## Table of band gaps for crystals that contain hafnium

For 7 crystals that contain hafnium, the band gaps were calculated with LDA, using FLEUR MaX-R8.1. The results are given in the table below. The crystal structures had been relaxed with r2SCAN+D3(BJ) before these calculations. Unlike the other columns, the mean atomic mass is not calculated but taken from the formula. Band gaps calculated with LDA are usually smaller than measured ones.

```
crystal            band gap (eV)  mean atomic mass (u)
ZrHfTa2Se8 (P2/m)            0.0                 105.3
HfTe2 (CdI2 type)            0.0                 144.6
HfSnTe4 (P2/m)               0.0                 134.6
HfSe2 (R-3m)                 0.2                 112.1
HfSeS (P2/m)                 0.4                  96.5
HfPtSe2S2 (Pm)               0.5                  99.3
ZrHfS4 (C2/m)                0.8                  66.3
```

On the whole, a larger band gap goes together with a lower mean atomic mass in this table. The tendency does not hold for every pair. For HfSe2, the band gap is larger than for ZrHfTa2Se8 (0.2 eV and 0.0 eV), but the mean atomic mass is higher (112.1 u and 105.3 u). The mean band gap is 0.6 eV for the 3 crystals that contain sulfur and 0.1 eV for the others.